Table of density of states near the Fermi level and Fermi velocity for crystals of two elements

GPAW was used with LDA to calculate the density of states near the Fermi level and Fermi velocity of 9 crystals of two elements. The table gives the results. Before these calculations, the structures had been relaxed with r2SCAN. Mean atomic mass depends only on the formula. It is not a result of the calculations.

| crystal | mean atomic mass (u) | DOS within 0.2 eV of the Fermi level (states/eV per atom) | mean Fermi velocity (×10⁵ m/s) |
|---|---|---|---|
| ReMo3 (P4/mmm) | 119 | 0.86 | 5.20 |
| NbO2 (fluorite) | 42 | 1.15 | 1.92 |
| IrO2 (fluorite) | 75 | 0.47 | 4.57 |
| LuGa3 (Cu3Au type) | 96 | 0.38 | 8.01 |
| ZrTi2 (P-6m2) | 62 | 1.21 | 2.29 |
| GeSn (Fmmm) | 96 | 0.39 | 8.97 |
| NbS (NiAs type) | 62 | 0.69 | 5.06 |
| PtSb (zinc blende) | 158 | 0.70 | 7.86 |
| InAg (C2/m) | 111 | 0.32 | 12.07 |

In Fermi velocity, InAg leads the table with 12.07 ×10⁵ m/s. NbO2 comes last with 1.92 ×10⁵ m/s. The density of states near the Fermi level tends to fall as the Fermi velocity rises. It is mostly lower where the Fermi velocity is higher. Check ReMo3 and IrO2 for yourself. ReMo3 has the higher Fermi velocity (5.20 ×10⁵ m/s, against 4.57 ×10⁵ m/s for IrO2), yet its density of states near the Fermi level (0.86 states/eV per atom) is higher than that of IrO2 (0.47 states/eV per atom).